Listed below are 14 aluminium-doped crystals with their density of states near the Fermi level, substitution energy and change in volume per atom, as computed with PBEsol in the unnamed plane-wave code.

| crystal | crystal structure | defect | DOS within 0.4 eV of the Fermi level (states/eV per atom) | substitution energy (eV) | change in volume (%) |
|---|---|---|---|---|---|
| Co2B | I4/mcm | Al-doped, cell of 24 atoms | 1.1 | 1.796 | 4.596 |
| Ni2PtIrSi4 | Pm | Al-doped, cell of 32 atoms | 0.3 | 1.617 | 1.589 |
| FeCo2Si | Heusler | Al-doped, cell of 32 atoms | 1.1 | 1.248 | 1.069 |
| Hf2Ge | I4/mcm | Al-doped, cell of 24 atoms | 0.5 | 1.177 | 0.607 |
| Hf2SiC | Pmn2_1 | Al-doped, cell of 32 atoms | 0.4 | 0.713 | −0.960 |
| Ta2W2Si7Ge | Cm | Al-doped, cell of 48 atoms | 0.2 | 0.120 | 0.077 |
| CuSn | NiAs type | Al-doped, cell of 32 atoms | 0.3 | 0.076 | −1.276 |
| La2AuPt3Si4 | C2 | Al-doped, cell of 30 atoms | 0.4 | −0.147 | 0.513 |
| ZnSiSb2 | R3m | Al-doped, cell of 52 atoms | 0.2 | −0.742 | 0.192 |
| NiCu2SnSe4 | I-4 | Al-doped, cell of 32 atoms | 0.6 | −0.922 | −1.623 |
| Mo3Sn | Pm-3n | Al-doped, cell of 32 atoms | 0.6 | −1.072 | −0.978 |
| GeSn6C5 | P3m1 | Al-doped, cell of 36 atoms | 0.1 | −1.760 | −1.543 |
| MgCo3O4 | P2/m | Al-doped, cell of 32 atoms | 0.7 | −4.422 | 0.271 |
| Ba2IrO4 | I4/mmm | Al-doped, cell of 35 atoms | 0.4 | −6.245 | −0.869 |

The change in volume per atom ranges from −1.623 % for Al-doped NiCu2SnSe4 to 4.596 % for Al-doped Co2B. The table shows a tendency for the change in volume per atom to rise with the substitution energy.

Contrary to this tendency, the change in volume per atom of Al-doped CuSn (−1.276 %) is smaller than that of Al-doped MgCo3O4 (0.271 %), even though the substitution energy of Al-doped CuSn (0.076 eV) is higher than that of Al-doped MgCo3O4 (−4.422 eV). Among the crystals, the 3 that contain cobalt average 1.979 % in change in volume per atom, against −0.388 % for the remainder.